## Table of surface energy and mean nearest-neighbour distance for films with (100) faces that contain oxygen

All values of surface energy and mean nearest-neighbour distance in this table come from SevenNet-l3i5 calculations performed with SevenNet on 9 films with (100) faces that contain oxygen.

```
crystal         crystal structure    film  surface energy (J/m²)  mean nearest-neighbour distance (Å)
Ba2SnPbO6(100)               I4/m   5.9 Å                   0.69                                2.168
Sr2HfSnO6(100)               I4/m   5.7 Å                   0.99                                2.103
CoSb2O6(100)             P4_2/mnm   7.0 Å                   1.03                                1.979
LaAlO3(100)                I4/mcm   8.1 Å                   1.19                                1.976
ScZrTaO6(100)              P4_2nm   4.8 Å                   1.00                                1.934
AlGaO3(100)                  C2/m   5.9 Å                   0.61                                1.855
SnSiO4(100)                Pmn2_1   8.9 Å                   1.04                                1.823
TiSiO4(100)                  Cmmm  15.7 Å                   0.68                                1.808
MgSiO3(100)                  C2/m  15.5 Å                   0.93                                1.784
```

Within this set, the mean nearest-neighbour distance does not follow the surface energy in any obvious way. The lowest surface energy is found for AlGaO3(100) (0.61 J/m²), the highest surface energy for LaAlO3(100) (1.19 J/m²).